The mean nearest-neighbour distance and density of 10 crystals of the CsCl type were determined by MACE-MPA-0 calculations in MACE and are presented below. The mean atomic mass is not a computed quantity but follows directly from the chemical formula.

| crystal | mean nearest-neighbour distance (Å) | density (g/cm³) | mean atomic mass (u) |
|---|---|---|---|
| BeAl | 2.518 | 2.4 | 18.0 |
| AlSb | 3.060 | 5.6 | 74.4 |
| AlAg | 2.800 | 6.6 | 67.4 |
| FeSi | 2.364 | 6.9 | 42.0 |
| TlI | 3.718 | 7.0 | 165.6 |
| VFe | 2.488 | 7.5 | 53.4 |
| TiRh | 2.693 | 8.3 | 75.4 |
| InAu | 3.019 | 12.2 | 155.9 |
| NiHg | 2.734 | 13.7 | 129.6 |
| IrRu | 2.686 | 16.3 | 146.6 |

The largest mean nearest-neighbour distance in the table, 3.718 Å, belongs to TlI, and the smallest, 2.364 Å, to FeSi. The mean nearest-neighbour distance generally follows the mean atomic mass, being larger in crystals whose mean atomic mass is higher. A counterexample is given by IrRu and AlSb. With a mean atomic mass of 146.6 u, IrRu exceeds AlSb (74.4 u) in this respect, but its mean nearest-neighbour distance, 2.686 Å, is smaller than the 3.060 Å found for AlSb.